Poisson's ratio, mean nearest-neighbour distance and transverse speed of sound of crystals of space group P2/m

For 12 crystals of space group P2/m we calculated Poisson's ratio, mean nearest-neighbour distance and transverse speed of sound with PBE, using the unnamed plane-wave code, and collected the results in the table.

```json
[
  {"crystal": "ZrHf3O8", "Poisson's ratio": 0.291, "mean nearest-neighbour distance (Å)": 2.1056, "transverse speed of sound (km/s)": 3.5},
  {"crystal": "NaLiSn4As4", "Poisson's ratio": 0.310, "mean nearest-neighbour distance (Å)": 2.7689, "transverse speed of sound (km/s)": 1.7},
  {"crystal": "SiGe3O8", "Poisson's ratio": 0.238, "mean nearest-neighbour distance (Å)": 1.8536, "transverse speed of sound (km/s)": 5.0},
  {"crystal": "NbVW2", "Poisson's ratio": 0.353, "mean nearest-neighbour distance (Å)": 2.7184, "transverse speed of sound (km/s)": 2.4},
  {"crystal": "HfSi3O8", "Poisson's ratio": 0.241, "mean nearest-neighbour distance (Å)": 1.8330, "transverse speed of sound (km/s)": 5.2},
  {"crystal": "Hf3GeO8", "Poisson's ratio": 0.287, "mean nearest-neighbour distance (Å)": 2.0183, "transverse speed of sound (km/s)": 3.5},
  {"crystal": "TaVW2", "Poisson's ratio": 0.361, "mean nearest-neighbour distance (Å)": 2.7129, "transverse speed of sound (km/s)": 2.2},
  {"crystal": "ZrSi3O8", "Poisson's ratio": 0.245, "mean nearest-neighbour distance (Å)": 1.8351, "transverse speed of sound (km/s)": 5.8},
  {"crystal": "Mg3HgO4", "Poisson's ratio": 0.315, "mean nearest-neighbour distance (Å)": 2.1789, "transverse speed of sound (km/s)": 3.0},
  {"crystal": "Ca4SnPbO8", "Poisson's ratio": 0.280, "mean nearest-neighbour distance (Å)": 2.2141, "transverse speed of sound (km/s)": 3.3},
  {"crystal": "Ge4Te2SeS", "Poisson's ratio": 0.192, "mean nearest-neighbour distance (Å)": 2.8416, "transverse speed of sound (km/s)": 2.7},
  {"crystal": "TiSi3O8", "Poisson's ratio": 0.225, "mean nearest-neighbour distance (Å)": 1.8105, "transverse speed of sound (km/s)": 6.4}
]
```

The mean nearest-neighbour distance and the transverse speed of sound tend to move in opposite directions: a larger mean nearest-neighbour distance usually comes with a lower transverse speed of sound. Compare Ge4Te2SeS with TaVW2. With 2.8416 Å, Ge4Te2SeS has a larger mean nearest-neighbour distance than TaVW2 (2.7129 Å), and still its transverse speed of sound of 2.7 km/s is higher than that of TaVW2, which is 2.2 km/s. The largest mean nearest-neighbour distance in the table belongs to Ge4Te2SeS, at 2.8416 Å. At the other end is TiSi3O8, with 1.8105 Å.